The table lists the transverse speed of sound and density of states near the Fermi level of 10 crystals that contain lutetium, calculated with r2SCAN in the unnamed plane-wave code.

```
crystal,transverse speed of sound (km/s),DOS within 0.2 eV of the Fermi level (states/eV per atom)
LuNi2 (cubic Laves),2.293,0.595
LuAl2 (cubic Laves),3.323,0.542
Lu2C (R-3m),2.135,0.573
LuH2 (fluorite),2.728,0.181
LuIn3 (Cu3Au type),1.745,0.407
Lu3PbS4 (Pm-3m),2.241,0.409
LuWO4 (Cmmm),3.002,0.421
LiLu (CsCl type),1.870,0.894
LuYCu2 (Heusler),2.201,0.501
LuPtBi (half-Heusler),1.860,0.049
```

LiLu has the highest density of states near the Fermi level in the table, 0.894 states/eV per atom, and LuPtBi the lowest, 0.049 states/eV per atom. The transverse speed of sound does not follow the density of states near the Fermi level in any clear way here.